This table contains calculated values of electron affinity and band gap for 19 films that contain fluorine. All calculations were done in Quantum ESPRESSO using PBE.

| crystal | crystal structure | film | electron affinity (eV) | band gap (eV) |
|---|---|---|---|---|
| BePdF6(11-20) | R-3 | 12.0 Å | 9.1 | 0.2 |
| Al4N3F3(100) | C2 | 4.1 Å | 4.0 | 0.4 |
| Cs2PdI2F4(100) | C2/m | 13.3 Å | 5.4 | 0.7 |
| BaCdSbF(100) | P4/nmm | 9.3 Å | 2.4 | 0.8 |
| LiAgF2(100) | Pmn2_1 | 9.4 Å | 4.8 | 1.2 |
| Na3Ag2F5(010) | Immm | 4.9 Å | 3.5 | 1.7 |
| Rb2KCrF6(110) | Fm-3m | 9.5 Å | 2.3 | 1.9 |
| YAgF4(11-20) | R-3m | 7.9 Å | 3.5 | 2.7 |
| Pb2ClOF(110) | Cmme | 10.6 Å | 2.9 | 2.7 |
| Ca2ClF3(010) | – | 8 Å, Cl at the surface | 3.4 | 3.5 |
| ZnF2(001) | rutile | 6.3 Å | 4.4 | 3.9 |
| CaCdF4(101) | P4/mmm | 6.4 Å | 3.8 | 4.2 |
| Cs4RbF5(010) | C2/m | 4.3 Å | 0.9 | 4.4 |
| Li2HfF6(11-20) | P-31m | 7.5 Å | 3.1 | 4.5 |
| BaClF(100) | P4/nmm | 6.6 Å | 1.3 | 4.7 |
| BaSrCl2F2(110) | Imma | 8.6 Å | 1.4 | 5.1 |
| SrCa2F6(110) | – | 10 Å, F at the surface | 1.4 | 6.5 |
| CaF2(111) | fluorite | 15.9 Å | 1.4 | 6.7 |
| LiHF2(11-20) | R-3m | 7.6 Å | 1.3 | 7.3 |

The electron affinity ranges from 0.9 eV for Cs4RbF5(010) to 9.1 eV for BePdF6(11-20). For most crystals in the table, a larger electron affinity corresponds to a smaller band gap. This does not hold for ZnF2(001) and BaCdSbF(100): ZnF2(001) has the larger electron affinity of the two, 4.4 eV compared with 2.4 eV, while its band gap of 3.9 eV is larger than the 0.8 eV of BaCdSbF(100).